Calculated values (PBEsol, VASP 6.6.1) of the volume per atom, density of states near the Fermi level and density are tabulated for 8 crystals of space group Pmm2.

```
crystal     volume per atom (Å³)  DOS within 0.2 eV of the Fermi level (states/eV per atom)  density (g/cm³)
Ti2AuPd                    15.60                                                      1.136             10.6
AlCuRu2                    13.13                                                      0.928              9.3
NiAg2Sn                    16.17                                                      0.481             10.1
ZnNiPd2                    13.27                                                      0.960             10.5
Na3Sb                      27.96                                                      0.227              2.8
Ni3Ir                      11.50                                                      1.721             13.3
KNaNb2Se6                  25.85                                                      0.123              4.6
FeCo2Ni4Au                 11.33                                                      1.018             11.1
```

The largest volume per atom in the table is found for Na3Sb (27.96 Å³), the smallest for FeCo2Ni4Au (11.33 Å³). A larger volume per atom tends to go with a lower density, though not in every case. An exception is Ti2AuPd: its volume per atom is larger than that of AlCuRu2 (15.60 Å³ against 13.13 Å³), yet its density is higher (10.6 g/cm³ against 9.3 g/cm³). The higher density of Ti2AuPd compared with AlCuRu2, despite its larger volume per atom, follows from the mean atomic mass, which is 99.78 u for Ti2AuPd against 73.17 u for AlCuRu2. Density being mean atomic mass divided by volume per atom, this explains it. Mean volume per atom: 13.07 Å³ for the 4 crystals that contain nickel, 20.64 Å³ for all others.